## Crystals of space group P4/mmm: minimum direct gap, density, formation energy and volume per atom

This page collects minimum direct gap, density, formation energy and volume per atom for 8 crystals of space group P4/mmm. All values come from LAK calculations in VASP 6.6.1.

| crystal | minimum direct gap (eV) | density (g/cm³) | formation energy (eV/atom) | volume per atom (Å³) |
|---|---|---|---|---|
| Mg3ZnO4 | 4.54 | 4.418 | −2.675 | 9.5 |
| LaAl2BiO6 | 3.80 | 7.546 | −2.951 | 11.0 |
| La2YAlO6 | 2.41 | 5.922 | −3.442 | 13.7 |
| NaLaZr2O6 | 4.04 | 5.136 | −3.513 | 14.2 |
| Ba2ZrSnO6 | 4.35 | 6.514 | −3.131 | 14.8 |
| Mg3ZnS4 | 2.48 | 3.170 | −1.413 | 17.5 |
| Mg3ZnSe4 | 1.47 | 4.598 | −1.106 | 20.5 |
| CaAg2IN | 1.52 | 6.046 | −0.343 | 21.8 |

In most cases, a larger volume per atom goes together with a smaller minimum direct gap. The tendency does not hold for Ba2ZrSnO6 and LaAl2BiO6. With 14.8 Å³ against 11.0 Å³, Ba2ZrSnO6 has the larger volume per atom, yet its minimum direct gap (4.35 eV) is larger than that of LaAl2BiO6 (3.80 eV).

The series Mg3ZnO4 4.54 eV, Mg3ZnS4 2.48 eV, Mg3ZnSe4 1.47 eV replaces one element by the next one down its group, and the minimum direct gap drops each time. The table places Mg3ZnO4 at one end of the minimum direct gap range, with 4.54 eV, and Mg3ZnSe4 at the other, with 1.47 eV.